**Data set: electron affinity and minimum direct gap of films that contain sulfur**

For each of 12 films that contain sulfur, the file records the electron affinity and minimum direct gap as calculated with PBEsol+D3(BJ) using GPAW. Structures were taken as relaxed with PBEsol prior to the calculations reported here.

```
crystal          crystal structure                    film  electron affinity (eV)  minimum direct gap (eV)
BaCSNCl(010)                P2_1/m                   9.1 Å                   1.757                    4.008
Be3Te2S(110)                     –  12 Å, S at the surface                   2.788                    2.219
KLiZnS2(100)                 I-4m2                   7.8 Å                   2.804                    2.622
MgCdTeS(11-20)                P3m1                   4.3 Å                   3.352                    2.883
ZnS(11-20)                wurtzite                   7.6 Å                   3.498                    2.715
AlAgS2(110)                  I-42d                   4.0 Å                   3.665                    2.982
ZnCd2SeS2(010)                Imm2                   6.1 Å                   3.891                    1.675
Zn3HgS4(010)                    Cm                   5.8 Å                   3.941                    2.166
ZnHgS2(11-20)                 P3m1                   7.9 Å                   4.369                    1.566
Cd2As2SO6(110)                   –  11 Å, S at the surface                   4.897                    1.913
Sn3TeSe3S2(110)                  –  8 Å, Te at the surface                   4.998                    0.410
SnSeS(110)                       –   8 Å, S at the surface                   5.141                    0.687
```

In most cases, the entries with a larger minimum direct gap are those with a smaller electron affinity. One counter-example is AlAgS2(110), whose minimum direct gap of 2.982 eV is larger than the 2.219 eV of Be3Te2S(110). Even so, its electron affinity is larger, at 3.665 eV compared with 2.788 eV. Of the crystals in the table, 3 contain selenium. Their mean minimum direct gap is 0.924 eV, whereas the others average 2.564 eV.